Calculated minimum optical phonon frequency and maximum zone-centre phonon frequency without LO shift of crystals of space group P3m1

Here we collect calculated values of the minimum optical phonon frequency and maximum zone-centre phonon frequency without LO shift for 14 crystals of space group P3m1. Every value comes from PBE calculations run in the unnamed plane-wave code.

| crystal | min. optical phonon at Γ (cm⁻¹) | max. phonon at Γ, no LO shift (cm⁻¹) |
|---|---|---|
| ZnHgTeSe | 25.87 | 163.32 |
| AlGa2Sb3 | 28.98 | 312.38 |
| MgCdTe2 | 33.80 | 234.82 |
| AlIn2Sb2P | 37.56 | 309.65 |
| HgSn2Te2Se | 37.99 | 119.10 |
| Ge5C7 | 39.53 | 1133.63 |
| CdSnTeSe | 41.89 | 145.09 |
| Ga5InAsP5 | 42.04 | 368.13 |
| ZnGeO2 | 47.27 | 519.57 |
| Si2GeSn | 56.22 | 439.64 |
| Sc2GaInN4 | 74.41 | 638.14 |
| AlBSbP | 89.71 | 641.40 |
| ScGa2N3 | 99.96 | 666.94 |
| SiC | 181.66 | 886.82 |

Of the crystals listed, Ge5C7 has the highest maximum zone-centre phonon frequency without LO shift (1133.63 cm⁻¹) and HgSn2Te2Se the lowest (119.10 cm⁻¹). As a general trend, a crystal with a higher maximum zone-centre phonon frequency without LO shift tends to have a higher minimum optical phonon frequency too.

The trend does not hold for AlGa2Sb3 and CdSnTeSe. Although the maximum zone-centre phonon frequency without LO shift of AlGa2Sb3 is higher (312.38 cm⁻¹ against 145.09 cm⁻¹), its minimum optical phonon frequency of 28.98 cm⁻¹ is lower than the 41.89 cm⁻¹ of CdSnTeSe. The tendency fails too for Ge5C7 relative to Si2GeSn. The maximum zone-centre phonon frequency without LO shift of Ge5C7 is higher (1133.63 cm⁻¹ and 439.64 cm⁻¹ respectively), but its minimum optical phonon frequency is lower (39.53 cm⁻¹ and 56.22 cm⁻¹ respectively). If we separate out the 4 crystals that contain tellurium, their mean maximum zone-centre phonon frequency without LO shift comes to 165.58 cm⁻¹, compared with 591.63 cm⁻¹ for the rest.